We calculated the mean nearest-neighbour distance and minimum direct gap for 7 crystals that contain gallium using SCAN in VASP 6.6.1, and the results are gathered in the table. Unlike the other columns, the mean atomic mass comes from the formula alone and needs no calculation.

| crystal | structure | mean atomic mass (u) | mean nearest-neighbour distance (Å) | minimum direct gap (eV) |
|---|---|---|---|---|
| GaAlSb2 | P3m1 | 85.1 | 2.66 | 0.3 |
| GaInN2 | P-6m2 | 53.1 | 2.06 | 0.5 |
| Al3Ga4As6P | R3m | 60.0 | 2.43 | 1.1 |
| Al3GaInP5 | R3m | 42.0 | 2.38 | 1.7 |
| GaCuO2 | R-3m | 41.3 | 1.89 | 2.2 |
| YAl6GaN8 | C2/m | 27.0 | 1.99 | 3.4 |
| GaAl3N4 | P-4m2 | 25.8 | 1.90 | 3.9 |

Looking down the table, you will see that a smaller minimum direct gap mostly comes with a higher mean atomic mass, although not in every case. Al3Ga4As6P runs against this trend. Its mean atomic mass is higher than that of GaInN2 (60.0 u against 53.1 u), yet its minimum direct gap is larger (1.1 eV against 0.5 eV). Of all entries, GaAl3N4 has the largest minimum direct gap (3.9 eV) and GaAlSb2 has the smallest minimum direct gap (0.3 eV).

Whether a crystal in this list can be made is a separate question that such calculations do not answer, and some exist only on paper.